For 9 crystals that contain lead we calculated the band gaps with HSE06@PBE in GPAW 26.7.0, and the table collects the results. Before any of this, the structures had already been relaxed with rev-vdW-DF2. Keep in mind that the mean atomic mass comes from the formula, not from the calculations.

| crystal | structure | band gap (eV) | mean atomic mass (u) |
|---|---|---|---|
| CaPb2I6 | P3m1 | 3.0 | 135.10 |
| MgPbSeS | P6_3mc | 1.9 | 85.63 |
| PbSeO3 | P2_1/m | 3.9 | 66.83 |
| HgPbSe2 | P3m1 | 0.9 | 141.43 |
| Pb3P2O8 | R-3m | 4.6 | 62.43 |
| HgPbSe2 | R3m | 1.2 | 141.43 |
| PbSe | zinc blende | 1.0 | 143.09 |
| SnPbTeS | Pmn2_1 | 0.6 | 121.39 |
| ZnPbNCl | P3m1 | 2.1 | 80.51 |

The band gap is largest for Pb3P2O8 (4.6 eV) and smallest for SnPbTeS (0.6 eV). Roughly speaking, the crystals with the larger band gap are the ones with the lower mean atomic mass, though there are exceptions. One pair that breaks the pattern is HgPbSe2 (R3m) and SnPbTeS. The band gap of HgPbSe2 (R3m) is 1.2 eV and that of SnPbTeS is 0.6 eV, yet the mean atomic mass of HgPbSe2 (R3m), 141.43 u, is higher than the 121.39 u of SnPbTeS.